### Calculated Debye temperature, longitudinal speed of sound, elastic constant C11 and volume per atom for crystals that contain hafnium

For 10 crystals that contain hafnium we now have Debye temperature, longitudinal speed of sound, elastic constant C11 and volume per atom, calculated at the SevenNet-0 level in SevenNet. They are all in the table.

| crystal | elastic Debye temperature (K) | longitudinal speed of sound (km/s) | C11 (GPa) | volume per atom (Å³) |
|---|---|---|---|---|
| Zr2HfN3 (P-3m1) | 473.79 | 6.569 | 392.5 | 12.10 |
| HfSiC2 (P6_3mc) | 431.76 | 6.181 | 313.2 | 12.81 |
| Hf4WC5 (R-3m) | 442.20 | 5.731 | 433.2 | 12.07 |
| Hf2CN (P4/mmm) | 454.25 | 5.712 | 413.4 | 12.10 |
| Hf2Nb2CrN5 (R3m) | 331.11 | 5.562 | 329.2 | 10.93 |
| Hf3Ge3N8 (P-6) | 305.75 | 5.212 | 181.7 | 14.90 |
| Hf3Ta2WN6 (P-6) | 313.96 | 4.971 | 291.6 | 11.94 |
| HfTiTaCo9 (P4mm) | 321.52 | 4.824 | 217.5 | 12.17 |
| HfCu2Si2 (I4/mmm) | 281.75 | 4.676 | 161.1 | 14.24 |
| HfVMnOs (F-43m) | 178.66 | 3.893 | 207.4 | 14.93 |

Of all crystals in the table, Zr2HfN3 has the highest Debye temperature (473.79 K) and HfVMnOs the lowest Debye temperature (178.66 K). In most cases the crystal with the higher longitudinal speed of sound also has the higher Debye temperature. HfSiC2 and Hf2CN don't fit this. The longitudinal speed of sound of HfSiC2 is higher (6.181 km/s vs. 5.712 km/s), but its Debye temperature of 431.76 K is lower than the 454.25 K of Hf2CN.